Using GPAW at the HSE06@PBE level, we obtain the electron affinity, ionisation energy and band gap of 16 films that contain hydrogen, listed in the table. The structures come from a prior relaxation with PBEsol.

\begin{tabular}{lrrrrr}
\hline
crystal & crystal structure & film & electron affinity (eV) & ionisation energy (eV) & band gap (eV) \\
\hline
GaHO2(010) & Pnma & 4.5 Å & 5.3 & 9.861 & 4.57 \\
YHSe(11-20) & P-6m2 & 3.8 Å & 4.2 & 6.180 & 1.99 \\
BaTlSiH(11-20) & P3m1 & 4.5 Å & 3.1 & 3.735 & 0.63 \\
BaPbH2Cl2(100) & – & 9 Å, Pb at the surface & 2.5 & 5.430 & 2.91 \\
AlHO2(001) & Pa-3 & 4.8 Å & 2.1 & 8.086 & 6.01 \\
NaLi2H3(10-10) & P-3m1 & 5.3 Å & 1.8 & 5.399 & 3.56 \\
Ca2HN(11-20) & P-3m1 & 10.4 Å & 1.5 & 3.229 & 1.73 \\
Li2HCl(10-10) & R-3m & 5.8 Å & 1.4 & 6.316 & 4.94 \\
NaHO(010) & P2\_1/m & 6.7 Å & 1.3 & 5.569 & 4.27 \\
BaSrH2Cl2(100) & – & 9 Å, Sr at the surface & 1.2 & 6.345 & 5.13 \\
NaH(001) & rock salt & 12.0 Å & 0.8 & 4.908 & 4.11 \\
Na4H3F(110) & P4/mmm & 9.5 Å & 0.8 & 5.044 & 4.26 \\
Cs2HF(11-20) & R-3m & 6.5 Å & 0.7 & 3.860 & 3.14 \\
Na2HF(110) & P4/mmm & 4.7 Å & 0.7 & 5.452 & 4.74 \\
K2MgH2F2(001) & I4/mmm & 13.3 Å & 0.7 & 5.144 & 4.45 \\
Rb2CaH4(001) & I4/mmm & 7.3 Å & 0.7 & 4.710 & 4.04 \\
\hline
\end{tabular}

In most cases a higher ionisation energy comes with a larger band gap. A case that does not fit is the comparison of YHSe(11-20) (ionisation energy 6.180 eV, band gap 1.99 eV) with Na4H3F(110) (ionisation energy 5.044 eV, band gap 4.26 eV), where the higher ionisation energy is accompanied by a smaller band gap. Among the crystals, AlHO2(001) reaches the largest band gap with 6.01 eV, while BaTlSiH(11-20) shows the smallest band gap with 0.63 eV.